### Point defects in crystals that contain carbon: distance to the site's neighbours, density of states near the Fermi level and change in volume per atom

The table lists the distance to the site's neighbours, density of states near the Fermi level and change in volume per atom of 7 point defects in crystals that contain carbon, calculated with r2SCAN in VASP.

| crystal | crystal structure | defect | mean distance to neighbours (Å) | DOS within 0.4 eV of the Fermi level (states/eV per atom) | change in volume (%) |
|---|---|---|---|---|---|
| Zr3CN2 | P-6m2 | 16.7% Mo | 2.215 | 0.3 | -3.0 |
| Hf2VC3 | P2/m | 25% Sc | 2.350 | 0.3 | -0.1 |
| Hf2CN | P4/mmm | 12.5% S | 2.462 | 0.2 | 2.9 |
| Zr3Ti3C2N4 | Pmm2 | 8.33% Hf | 2.209 | 0.3 | -0.2 |
| Ta2NbC3 | P-6m2 | O-doped, cell of 36 atoms | 2.204 | 0.4 | -0.2 |
| Hf3CN2 | C2/c | F-doped, cell of 36 atoms | 2.449 | 0.2 | 1.0 |
| TaNbC2 | P-3m1 | 12.5% Sb | 2.204 | 0.3 | 1.1 |

Across the table, the distance to the site's neighbours generally falls as the density of states near the Fermi level rises. For the 3 crystals that contain hafnium, the mean distance to the site's neighbours is 2.420 Å. For the remaining crystals it is 2.208 Å.